Computed distance to the site's neighbours, substitution energy and change in volume per atom for gold-doped crystals

The table that follows gathers 13 gold-doped crystals together with their distance to the site's neighbours, substitution energy and change in volume per atom. The values are not measured but calculated, with SevenNet-l3i5 as implemented in SevenNet 0.13.0.

| crystal | crystal structure | defect | mean distance to neighbours (Å) | substitution energy (eV) | change in volume (%) |
|---|---|---|---|---|---|
| Ag | fcc | Au-doped, cell of 27 atoms | 2.947 | -0.16 | -0.01 |
| CaCuP | P6_3/mmc | Au-doped, cell of 24 atoms | 2.474 | -0.01 | 2.12 |
| Ni2Pd | I4/mmm | Au-doped, cell of 27 atoms | 2.710 | 0.21 | 2.01 |
| Pt2Rh | CdI2 type | Au-doped, +1.5% biaxial strain in the (0001) plane, cell of 27 atoms | 2.820 | 0.28 | 0.21 |
| Co2NiS4 | spinel | Au-doped, cell of 28 atoms | 2.365 | 0.79 | 3.30 |
| OsMo3 | Pm-3n | Au-doped, cell of 32 atoms | 2.847 | 0.88 | 0.60 |
| PtIr7 | C2/m | Au-doped, cell of 32 atoms | 2.792 | 0.92 | 0.37 |
| MgGeP2 | I-42d | Au-doped, cell of 40 atoms | 2.471 | 1.31 | -0.89 |
| Ni2PdPtSi4 | Pm | Au-doped, cell of 32 atoms | 2.680 | 1.97 | 0.89 |
| Co3IrSi3Ge | R3 | Au-doped, cell of 32 atoms | 2.719 | 2.62 | 2.23 |
| Mg4ZnO5 | R-3m | Au-doped, cell of 40 atoms | 2.307 | 4.32 | 2.12 |
| MgSiN2 | R-3m | Au-doped, cell of 28 atoms | 2.297 | 5.93 | 3.75 |
| Ta2O5 | Cmmm | Au-doped, cell of 28 atoms | 2.067 | 12.07 | 0.85 |

Looking down the table, I see that the crystals with a higher substitution energy mostly show a smaller distance to the site's neighbours. A counterexample: Au-doped Co3IrSi3Ge (substitution energy 2.62 eV, distance to the site's neighbours 2.719 Å) and Au-doped Co2NiS4 (substitution energy 0.79 eV, distance to the site's neighbours 2.365 Å). The substitution energy of Au-doped Co3IrSi3Ge is higher, yet its distance to the site's neighbours is larger.

I treat all defects as neutral, and I give their energies for atoms exchanged with the pure elements.